**Table of work function and density of states near the Fermi level for films that contain nickel**

Listed here are 9 films that contain nickel together with their work function and density of states near the Fermi level, which were obtained from PBEsol calculations in VASP.

\begin{tabular}{lrrrr}
\hline
crystal & crystal structure & film & work function (eV) & DOS within 0.2 eV of the Fermi level (states/eV per atom) \\
\hline
Ni3Cu4(100) & C2/m & 12.3 Å & 4.754 & 0.94 \\
Ni2SiGe(010) & Pmn2\_1 & 5.2 Å & 4.717 & 0.63 \\
Ni2CuSi3(111) & – & 12 Å, Cu at the surface & 4.239 & 0.34 \\
TiNiSiGe(100) & Pmn2\_1 & 7.7 Å & 4.354 & 0.54 \\
NiPdSiGe(010) & Pmc2\_1 & 11.9 Å & 4.345 & 0.44 \\
Fe5Co2Ni3(110) & P2/m & 8.5 Å & 4.537 & 0.98 \\
Al4Ni3Pt(110) & P4/mmm & 4.1 Å & 4.870 & 0.67 \\
Ni3Mo(100) & Pmmn & 8.4 Å & 5.110 & 0.90 \\
Ni2CuIr(110) & Pmmm & 4.2 Å & 5.247 & 1.85 \\
\hline
\end{tabular}

Across the table, the work function ranges from 4.239 eV for Ni2CuSi3(111) to 5.247 eV for Ni2CuIr(110). Crystals with a higher density of states near the Fermi level tend to have a larger work function as well. One deviation concerns Fe5Co2Ni3(110) and Al4Ni3Pt(110), where the density of states near the Fermi level is higher for Fe5Co2Ni3(110) (0.98 states/eV per atom, compared with 0.67 states/eV per atom for Al4Ni3Pt(110)) but the work function of Fe5Co2Ni3(110) (4.537 eV) is smaller than that of Al4Ni3Pt(110) (4.870 eV). Averaged over the 4 entries that contain silicon, the work function is 4.414 eV, whereas the remaining crystals average 4.904 eV.